Density, formation energy and mean nearest-neighbour distance of crystals of space group I-42m: calculated values

The table below gives the density, formation energy and mean nearest-neighbour distance of 12 crystals of space group I-42m, calculated with PBEsol in Quantum ESPRESSO.

| crystal | density (g/cm³) | formation energy (eV/atom) | mean nearest-neighbour distance (Å) |
|---|---|---|---|
| CdAu2GeTe4 | 7.258 | -0.05 | 2.6938 |
| Cu2HgSiTe4 | 6.531 | -0.06 | 2.5854 |
| Au2HgSnSe4 | 7.859 | -0.10 | 2.5830 |
| Mo3P | 9.296 | -0.42 | 2.4533 |
| MgCu2GeSe4 | 5.044 | -0.46 | 2.4097 |
| Cu2HgSiSe4 | 6.325 | -0.27 | 2.3762 |
| AlGa3P4 | 3.704 | -0.45 | 2.3568 |
| Li2AgPSe4 | 4.308 | -0.52 | 2.3430 |
| BaSrHf2O6 | 8.061 | -3.47 | 2.2014 |
| KTi2BiO6 | 6.283 | -2.48 | 2.0725 |
| ZrHf2GeO8 | 8.366 | -3.13 | 1.9390 |
| TaSbO4F2 | 5.648 | -2.18 | 1.9359 |

Of the crystals in the table, CdAu2GeTe4 has the highest formation energy, at -0.05 eV/atom, and BaSrHf2O6 has the lowest formation energy, at -3.47 eV/atom. The formation energy and the mean nearest-neighbour distance tend to rise together: crystals with a higher formation energy mostly show a larger mean nearest-neighbour distance. For TaSbO4F2 and BaSrHf2O6 the tendency is reversed. The formation energy is -2.18 eV/atom for TaSbO4F2 and -3.47 eV/atom for BaSrHf2O6, while the mean nearest-neighbour distance is 1.9359 Å and 2.2014 Å, so that the mean nearest-neighbour distance of TaSbO4F2 is smaller despite its higher formation energy. The mean formation energy is -2.81 eV/atom for the 4 crystals that contain oxygen, against -0.29 eV/atom for the rest.